Computed mean nearest-neighbour distance and formation energy for a set of crystals of space group C222

This memo collects calculated mean nearest-neighbour distance and formation energy for 10 crystals of space group C222. The calculations were run with PBEsol in VASP 6.6.1.

```
crystal     mean nearest-neighbour distance (Å)  formation energy (eV/atom)
Zr2GeO6                                   1.836                      -2.704
ZrHf2SiO8                                 1.913                      -3.302
TiNb3O8                                   1.981                      -2.745
Zr2HfVO8                                  1.987                      -3.215
TaNb3O8                                   1.992                      -2.673
Ti2CrSi6                                  2.486                      -0.572
Ti3Al4Ni2                                 2.538                      -0.203
Zr2TiTaSi8                                2.587                      -0.629
Ti2NbAl6                                  2.703                      -0.133
K4AuPd3Pb4                                2.925                      -0.210
```

At the upper end of the mean nearest-neighbour distance values is K4AuPd3Pb4, with 2.925 Å. At the lower end is Zr2GeO6, with 1.836 Å. In most cases, a larger mean nearest-neighbour distance goes together with a higher formation energy. Comparing Zr2HfVO8 with Zr2GeO6 shows an exception. The mean nearest-neighbour distance of Zr2HfVO8 is larger (1.987 Å against 1.836 Å), while its formation energy is lower (-3.215 eV/atom against -2.704 eV/atom).